# Distance to the site's neighbours and change in volume per atom in a set of point defects in crystals that contain germanium

This section reports calculated distance to the site's neighbours and change in volume per atom for 10 point defects in crystals that contain germanium. All values come from optB88-vdW calculations carried out in CP2K.

| crystal | crystal structure | defect | mean distance to neighbours (Å) | change in volume (%) |
|---|---|---|---|---|
| Si9GeC2 | Cm | In-doped, cell of 24 atoms | 2.1963 | 2.398 |
| SiGe2Sn | R3m | B-doped, cell of 28 atoms | 2.2087 | -3.415 |
| Mg2GeSnO6 | R3 | In-doped, cell of 40 atoms | 2.2235 | 3.205 |
| Si3Ge5 | P3m1 | 5% Al | 2.4514 | 0.121 |
| HfTiGe2O8 | Pmm2 | 6.25% Cl | 2.5130 | 3.154 |
| Si3Ge8Sn5 | Pm | 6.25% P | 2.5779 | -0.315 |
| SiGeSn2 | Pmm2 | 25% As, +0.5% biaxial strain in the (001) plane | 2.6604 | -1.434 |
| Si2GeSn | P3m1 | Sb-doped, cell of 32 atoms | 2.7184 | 0.431 |
| SiGe5Sn2 | P3m1 | 25% Sb | 2.7247 | 1.326 |
| BaPtGe | P2_13 | 12.5% K | 3.8481 | -0.276 |

At 3.205 %, the change in volume per atom of In-doped Mg2GeSnO6 exceeds that of every other entry, and at -3.415 %, the change in volume per atom of B-doped SiGe2Sn is below all the rest. The distance to the site's neighbours and the change in volume per atom do not appear to be related in any consistent way here. Although the distance to the site's neighbours of In-doped Si9GeC2 (2.1963 Å) is close to that of B-doped SiGe2Sn (2.2087 Å), their changes in volume per atom differ markedly: 2.398 % against -3.415 %.